### A table of densities of states near the Fermi level for crystals that contain nitrogen

We calculated the densities of states near the Fermi level for 17 crystals that contain nitrogen, using PBEsol in CP2K, and collected the results in the table that follows. All crystal structures had been relaxed with PBE before these calculations were run. Unlike the other columns, the mean atomic mass follows from the formula alone.

```
crystal   structure  mean atomic mass (u)  DOS within 0.2 eV of the Fermi level (states/eV per atom)
TaWCN          Pmm2                  97.7                                                      0.089
Nb4N5          I4/m                  49.1                                                      0.209
Hf4CN3        Pm-3m                  96.0                                                      0.259
ZrHfN2        P-6m2                  74.4                                                      0.264
Nb3Ru2N5       R-3m                  55.1                                                      0.328
Ti4CN3        Pm-3m                  30.7                                                      0.361
Zr3Ti2N5       C2/m                  43.9                                                      0.400
Nb2V2CN3         Cm                  42.7                                                      0.457
HfTiN          Cmmm                  80.1                                                      0.462
Nb3Cr2N5       C2/m                  45.3                                                      0.463
ZrHfN          Cmmm                  94.6                                                      0.468
W4MoN5         Amm2                  90.1                                                      0.526
TiMnN         I-4m2                  38.9                                                      0.541
KCuWN2        P-4m2                  62.9                                                      0.591
TiWCN          Pmm2                  64.4                                                      0.644
Ti3MoN2        Imm2                  44.6                                                      0.686
RuWN2      P6_3/mmc                  78.2                                                      0.715
```

Knowing the density of states near the Fermi level of a crystal here doesn't tell you much about its mean atomic mass, since the two aren't related in any obvious way.